Table of lattice parameter b and lattice parameter a for crystals of space group Aem2 that contain sulfur

The table lists 7 crystals of space group Aem2 that contain sulfur with their lattice parameter b and lattice parameter a. All values were calculated with PET-MAD-S 1.6 in UPET.

```
crystal        b (Å)  a (Å)
GaCuTeS       7.9743  8.011
CdAg2SnSe2S2  8.6126  8.510
ZnGa2S4       7.5083  7.521
AlGaAg2S4     7.8478  8.127
CdCu2GeS4     7.6194  7.665
Ag2GePbS4     7.5743  7.308
Mg2AlAgS4     7.8640  7.868
```

In most cases, a crystal with a larger lattice parameter a also has a larger lattice parameter b. This is a tendency, not a law. Compare ZnGa2S4 and Ag2GePbS4: lattice parameter a 7.521 Å and 7.308 Å, lattice parameter b 7.5083 Å and 7.5743 Å. Here the crystal with the larger lattice parameter a has the smaller lattice parameter b, against the trend. The lattice parameter b is largest for CdAg2SnSe2S2 (8.6126 Å) and smallest for ZnGa2S4 (7.5083 Å).